# Table of density of states near the Fermi level and work function: films that contain nickel

The table lists the density of states near the Fermi level and work function of 12 films that contain nickel, calculated with PBEsol in VASP. Before these calculations, the structures were relaxed using PBE.

| crystal | crystal structure | film | DOS within 0.2 eV of the Fermi level (states/eV per atom) | work function (eV) |
|---|---|---|---|---|
| Fe2Ni(10-10) | P-3m1 | 3.5 Å | 1.238 | 4.21 |
| BaNi2As2(001) | C2/m | 11.9 Å | 0.684 | 4.21 |
| HfGaNi2As(100) | I4mm | 5.7 Å | 0.608 | 4.45 |
| NiRuGe2(100) | P2_1 | 9.5 Å | 0.561 | 4.50 |
| NiPd(11-20) | R-3m | 6.7 Å | 1.693 | 4.62 |
| Al3NiPt(11-20) | – | 8 Å, Al at the surface | 0.348 | 4.75 |
| NiPd2RuGe2(001) | P-4m2 | 6.5 Å | 1.205 | 4.76 |
| Al2NiPt(100) | Pmn2_1 | 6.2 Å | 0.457 | 4.76 |
| Fe2CoNi(001) | Cmcm | 8.2 Å | 0.958 | 4.82 |
| VNi2(001) | Immm | 11.4 Å | 1.254 | 4.94 |
| NiB(001) | Cmcm | 10.4 Å | 0.320 | 5.27 |
| NiRu(101) | P4/mmm | 4.2 Å | 1.453 | 5.27 |

Sorting by density of states near the Fermi level gives no clear order in work function.